The table lists the formation energy and volume per atom of 21 crystals that contain strontium, calculated with SevenNet-l3i5 in SevenNet. Unlike the other columns, the mean atomic mass is taken from the formula, not from the calculations.

| crystal | formation energy (eV/atom) | volume per atom (Å³) | mean atomic mass (u) |
|---|---|---|---|
| Sr2Cd5Co5 (P-6m2) | 0.0692 | 20.4 | 86 |
| BaNa4SrCd2Sb4 (Pm) | −0.6300 | 31.0 | 86 |
| Sr2Ti2Sb2OF2 (I4/mmm) | −2.2671 | 20.1 | 63 |
| BaSrZrHfO6 (F-43m) | −3.2905 | 14.8 | 59 |
| Sr2ZrPbO6 (Pmm2) | −2.4139 | 15.4 | 57 |
| BaSrHfTiO6 (P4_2/mmc) | −3.2262 | 13.6 | 55 |
| BaSrHfTiO6 (Pmmm) | −3.2289 | 13.6 | 55 |
| BaSrRu2O6 (Fm-3m) | −1.7134 | 13.1 | 52 |
| SrSnO3 (cubic perovskite) | −2.1731 | 13.9 | 51 |
| Sr2LiReO6 (Fm-3m) | −2.3251 | 12.6 | 46 |
| SrHfTi2O6 (P4/mmm) | −2.7141 | 11.6 | 46 |
| SrZrO3 (Cmcm) | −3.2372 | 14.4 | 45 |
| SrLi2TaNbO7 (Cmcm) | −2.7069 | 12.3 | 41 |
| SrLiZrNbO6 (F-43m) | −2.7676 | 13.8 | 37 |
| SrTiO3 (Amm2) | −3.1452 | 12.4 | 37 |
| SrCa3Sc2Ru2O12 (R3) | −2.4532 | 12.6 | 35 |
| SrSiO3 (cubic perovskite) | −2.6918 | 10.1 | 33 |
| SrCa2F6 (P-3m1) | −3.9663 | 14.9 | 31 |
| Sr2CoH6 (Fm-3m) | −0.5071 | 11.6 | 27 |
| Sr2FeH6 (Fm-3m) | −0.4975 | 11.5 | 26 |
| SrMgC2O6 (Pmc2_1) | −2.0995 | 11.7 | 23 |

In most cases, where the volume per atom is larger, the mean atomic mass is higher too. SrCa2F6 and Sr2LiReO6 go against this tendency: SrCa2F6 has the larger volume per atom of the two (14.9 Å³ against 12.6 Å³), yet its mean atomic mass, 31 u, is lower than that of Sr2LiReO6, 46 u.